This table records the band gap and ionisation energy calculated for 15 films that contain silicon. VASP was used with SCAN throughout. All crystals were taken in structures that had already been relaxed with r2SCAN.

<table>
<tr><th>crystal</th><th>crystal structure</th><th>film</th><th>band gap (eV)</th><th>ionisation energy (eV)</th></tr>
<tr><td>Si3Sn(100)</td><td>P2/m</td><td>17.1 Å, H-capped</td><td>0.55</td><td>4.48</td></tr>
<tr><td>SiGe(100)</td><td>Ama2</td><td>9.8 Å, H-capped</td><td>1.21</td><td>4.67</td></tr>
<tr><td>SiSn(010)</td><td>Imm2</td><td>11.1 Å, H-capped</td><td>0.93</td><td>4.75</td></tr>
<tr><td>Si4GeSn(11-20)</td><td>P3m1</td><td>8.1 Å, H-capped</td><td>1.42</td><td>4.83</td></tr>
<tr><td>ZrSiSe(100)</td><td>P4/nmm</td><td>7.2 Å</td><td>0.21</td><td>4.87</td></tr>
<tr><td>GeSiC2(100)</td><td>P-4m2</td><td>4.7 Å, H-capped</td><td>3.05</td><td>5.06</td></tr>
<tr><td>SiC(110)</td><td>zinc blende</td><td>6.2 Å, H-capped</td><td>2.85</td><td>5.35</td></tr>
<tr><td>Si3Ge(110)</td><td>Pmma</td><td>6.9 Å, H-capped</td><td>2.11</td><td>5.61</td></tr>
<tr><td>Ge2SiN4(010)</td><td>P2_1/m</td><td>4.5 Å</td><td>0.71</td><td>6.22</td></tr>
<tr><td>SiO2(110)</td><td>C222_1</td><td>13.2 Å</td><td>2.28</td><td>6.59</td></tr>
<tr><td>TiSiO4(010)</td><td>Pmc2_1</td><td>15.3 Å</td><td>3.47</td><td>6.81</td></tr>
<tr><td>Si2N2O(110)</td><td>Cmc2_1</td><td>18.9 Å</td><td>4.27</td><td>6.95</td></tr>
<tr><td>ZrSiGe2O8(100)</td><td>Cmmm</td><td>9.3 Å</td><td>1.41</td><td>7.18</td></tr>
<tr><td>Al2SiGeO7(010)</td><td>Cm</td><td>7.8 Å</td><td>3.53</td><td>7.70</td></tr>
<tr><td>SiGeO4(001)</td><td>C2</td><td>19.0 Å</td><td>3.61</td><td>8.43</td></tr>
</table>

Where the band gap was larger, the ionisation energy was usually higher too. GeSiC2(100) and ZrSiGe2O8(100) went against this. With a band gap of 3.05 eV, GeSiC2(100) exceeded ZrSiGe2O8(100), at 1.41 eV, yet the ionisation energy of GeSiC2(100) was 5.06 eV and thus lower than the 7.18 eV of ZrSiGe2O8(100). Splitting the table into the 6 crystals that contain oxygen and the rest gave mean ionisation energies of 7.28 eV and 5.09 eV.